### Density, volume per atom and formation energy across crystals of space group P-6m2

We look at 12 crystals of space group P-6m2. Their density, volume per atom and formation energy were calculated with PBE. The code was VASP.

| crystal | density (g/cm³) | volume per atom (Å³) | formation energy (eV/atom) |
|---|---|---|---|
| InNi3Bi | 9.9 | 16.8 | 0.06 |
| Cu2BiSb | 9.1 | 20.9 | 0.06 |
| SiGe3 | 4.4 | 23.1 | 0.03 |
| CdNi2Pb | 9.9 | 18.3 | 0.02 |
| CdNi2Au2Ge | 12.3 | 15.6 | 0.02 |
| Sr2Cd5Ag5 | 7.3 | 24.2 | -0.21 |
| Ta3GeS4O | 7.2 | 19.4 | -0.39 |
| InPd4Ge | 10.5 | 16.2 | -0.42 |
| Al6NiRu | 4.4 | 15.0 | -0.42 |
| ZrMo2N3 | 8.4 | 10.7 | -0.64 |
| TaNb6N7 | 9.1 | 10.9 | -1.17 |
| Hf3MoN4 | 12.7 | 11.3 | -1.26 |

Compare ZrMo2N3 and TaNb6N7. The volume per atom is almost equal (10.7 Å³, 10.9 Å³). The formation energy is not (-0.64 eV/atom, -1.17 eV/atom). Crystals with a larger volume per atom mostly have a higher formation energy as well. The tendency does not hold for Sr2Cd5Ag5 and InNi3Bi. The volume per atom is 24.2 Å³ for Sr2Cd5Ag5 and 16.8 Å³ for InNi3Bi. The formation energy is -0.21 eV/atom for Sr2Cd5Ag5 and 0.06 eV/atom for InNi3Bi, so lower for Sr2Cd5Ag5. Ta3GeS4O and CdNi2Au2Ge are another exception. The volume per atom of Ta3GeS4O is larger, 19.4 Å³ against 15.6 Å³. Yet its formation energy is lower: -0.39 eV/atom against 0.02 eV/atom. 3 crystals here contain nitrogen. Their mean formation energy is -1.02 eV/atom. For the others, it is -0.14 eV/atom.